**Computed lattice parameter a and density for a set of crystals of space group Fm-3m that contain iodine**

For 13 crystals of space group Fm-3m that contain iodine, the lattice parameter a and density were calculated with MACE-MPA-0 in MACE and are given in the table.

<table>
<tr><th>crystal</th><th>a (Å)</th><th>density (g/cm³)</th></tr>
<tr><td>K2ReI6</td><td>11.4273</td><td>4.566</td></tr>
<tr><td>Tl2TeI6</td><td>11.7225</td><td>5.351</td></tr>
<tr><td>K3MoI6</td><td>12.2732</td><td>3.502</td></tr>
<tr><td>K2CuSbI6</td><td>11.7609</td><td>4.185</td></tr>
<tr><td>Cs2SnI6</td><td>12.0178</td><td>4.385</td></tr>
<tr><td>KPb2IO6</td><td>8.6236</td><td>7.006</td></tr>
<tr><td>K2TeI6</td><td>11.8711</td><td>3.840</td></tr>
<tr><td>Rb2TeI6</td><td>11.9500</td><td>4.126</td></tr>
<tr><td>Cs2HfI6</td><td>12.0237</td><td>4.607</td></tr>
<tr><td>Ca2AgIO6</td><td>8.2358</td><td>4.886</td></tr>
<tr><td>Cs2KInI6</td><td>12.6548</td><td>3.871</td></tr>
<tr><td>K2TaI6</td><td>11.4844</td><td>4.475</td></tr>
<tr><td>NaSr2IO6</td><td>8.2177</td><td>5.040</td></tr>
</table>

Density and lattice parameter a tend to move in opposite directions in this table. Compare Cs2HfI6 with K2CuSbI6: density 4.607 g/cm³ against 4.185 g/cm³, lattice parameter a 12.0237 Å against 11.7609 Å. The density of Cs2HfI6 is higher, yet its lattice parameter a is larger. Averaged over the 3 crystals that contain oxygen, the density is 5.644 g/cm³. For the remaining crystals it is 4.291 g/cm³. Of all entries, KPb2IO6 has the highest density, at 7.006 g/cm³, and K3MoI6 the lowest, at 3.502 g/cm³.

Some of these crystals exist only on paper. Calculations of this kind cannot tell which ones can be made.